**Summary of effective electron mass and formation energy for crystals of four elements**

Using VASP 6.6.1 with PBEsol, we calculated the effective electron mass and formation energy of 14 crystals of four elements. The table summarizes the values. The mean atomic mass is taken from the formula of each crystal and was not calculated.

```
crystal	structure	electron mass (mₑ)	mean atomic mass (u)	formation energy (eV/atom)
Ti2Si3SnO12	P1	1.31	27.26	-2.6734
Li4LaNbN4	P2/m	0.51	31.56	-0.9362
AlIn2BN4	I-4	0.21	40.43	-0.5525
Sc2CuAgO4	P-6m2	0.77	40.67	-2.3927
TaNbGa2O8	I-42d	0.55	45.11	-2.4223
ZrHfGe2O8	C222	0.55	45.25	-2.5837
WSiSn2O8	R3m	0.66	48.11	-1.8359
Lu2YAlO6	R-3	0.44	56.18	-3.3955
BaSrSb2O6	Cm	0.31	56.45	-2.1486
Al4Ga2Sb3As3	Cm	0.07	69.79	-0.2256
CsRbPbCl6	F-43m	0.42	70.92	-1.3784
Sn2Pb4Bi2O13	Imm2	0.46	80.58	-1.3074
Mg3Hg3Se5S	P31m	0.05	91.80	-0.7010
NaLiBi2Te4	I-4m2	0.06	119.79	-0.4775
```

Of the crystals in the table, Al4Ga2Sb3As3 has the highest formation energy, at -0.2256 eV/atom, and Lu2YAlO6 has the lowest, at -3.3955 eV/atom. In most cases, a higher formation energy goes together with a smaller effective electron mass. Compare WSiSn2O8 and Lu2YAlO6: the formation energy is higher for WSiSn2O8 (-1.8359 eV/atom as opposed to -3.3955 eV/atom), yet the effective electron mass of WSiSn2O8 is larger, at 0.66 mₑ against 0.44 mₑ. Splitting the table by whether the crystals contain oxygen gives 8 crystals with a mean formation energy of -2.3449 eV/atom, and a mean of -0.7119 eV/atom for the rest.